### Computed elastic constant C44, elastic constant C12 and elastic constant C33 of crystals of space group P4/mmm

Using CHGNet 0.3.0 in the chgnet package, we calculated the elastic constant C44, elastic constant C12 and elastic constant C33 of 8 crystals of space group P4/mmm, which the table below summarizes. The mean atomic mass is not a calculated result but follows directly from the chemical formula.

\begin{tabular}{lrrrr}
\hline
crystal & C44 (GPa) & C12 (GPa) & C33 (GPa) & mean atomic mass (u) \\
\hline
W3Mo & 64 & 263 & 365.33 & 162 \\
Ta3Mo & 28 & 181 & 224.73 & 160 \\
SrCdO2 & 10 & 135 & 112.77 & 58 \\
KZr2BiO6 & 46 & 74 & 304.83 & 53 \\
Re2MoO9 & 48 & 53 & 472.28 & 51 \\
Ba2VFeO6 & 66 & 101 & 176.86 & 48 \\
NiSi & 48 & 138 & 252.43 & 43 \\
CrSO6 & 18 & -3 & 339.48 & 23 \\
\hline
\end{tabular}

Crystals with a higher elastic constant C12 tend to have a higher mean atomic mass as well. Compared with KZr2BiO6, NiSi has a higher elastic constant C12 (138 GPa against 74 GPa) but a lower mean atomic mass (43 u against 53 u), contrary to the trend. Averaged over the 5 crystals that contain oxygen, the elastic constant C12 is 72 GPa, against 194 GPa for the other crystals.